Calculations with SCAN in VASP 6.6.1 provided the mean nearest-neighbour distance, effective electron mass and formation energy of 17 crystals that contain arsenic, which are listed in the table below.

```
crystal      structure  mean nearest-neighbour distance (Å)  electron mass (mₑ)  formation energy (eV/atom)
ZnBeSn2As4       I-42m                               2.3837                0.12                      -0.207
B5As2P3            R3m                               1.9777                0.31                      -0.323
Li2Be2SbAs       P-6m2                               2.4975                0.25                      -0.347
Mg6Sb3As          R-3m                               2.7294                0.26                      -0.359
Al6Sb3As2P        P31m                               2.4809                0.15                      -0.362
Al2SbAs          P-4m2                               2.5331                0.17                      -0.367
NaAsCO             R3m                               1.7594                0.64                      -0.433
AlBAsN             R3m                               1.7929                0.35                      -0.715
RbLuAsI            R3m                               3.0446                0.78                      -1.356
Mg4AsBr3Cl2      P-62m                               2.5545                0.29                      -1.536
MgAs2O6        P-42_1m                               1.7852                0.24                      -1.665
Mg4AsCl5         P-62m                               2.5101                0.32                      -1.681
Na6SbAsO8          P23                               1.9845                0.45                      -1.797
Li2SbAsO6          R-3                               1.8966                0.47                      -1.825
CaNbAsO6          P312                               1.9231                0.69                      -2.452
BaHfAs2O8        P-3m1                               1.8121                0.48                      -2.452
BaNbAsO6          P312                               1.9621                0.73                      -2.464
```

In general, a higher formation energy goes with a smaller effective electron mass, although the trend is not strict. One counterexample is NaAsCO, whose formation energy of -0.433 eV/atom is higher than that of Mg4AsCl5 (-1.681 eV/atom). Its effective electron mass of 0.64 mₑ is nevertheless larger than the 0.32 mₑ found for Mg4AsCl5. The formation energy ranges from -2.464 eV/atom for BaNbAsO6 to -0.207 eV/atom for ZnBeSn2As4. The mean formation energy is -1.870 eV/atom among the 7 crystals that contain oxygen and -0.725 eV/atom among the others.